Table of Debye temperature and minimum optical phonon frequency for crystals of space group C2/m

This table covers 7 crystals of space group C2/m. It gives their Debye temperature and minimum optical phonon frequency, calculated with PET-OMat-S. The program was UPET.

| crystal | elastic Debye temperature (K) | min. optical phonon at Γ (cm⁻¹) |
|---|---|---|
| Hf4CdPt | 223.8 | 23.41 |
| YSc2Al3N6 | 755.9 | -192.90 |
| Al5Co2Ru3 | 544.5 | 140.13 |
| Li3TiAl2O6 | 738.1 | 176.50 |
| FeCo4 | 446.7 | 136.06 |
| Cu3Ru | 361.3 | 105.66 |
| TiNbMo2 | 297.2 | 151.25 |

No consistent relation between the minimum optical phonon frequency and the Debye temperature appears in this set. Of all entries, Li3TiAl2O6 has the highest minimum optical phonon frequency: 176.50 cm⁻¹. At the other end is YSc2Al3N6, with -192.90 cm⁻¹. Read the negative entries as imaginary frequencies. They show that the structure is not stable in this form.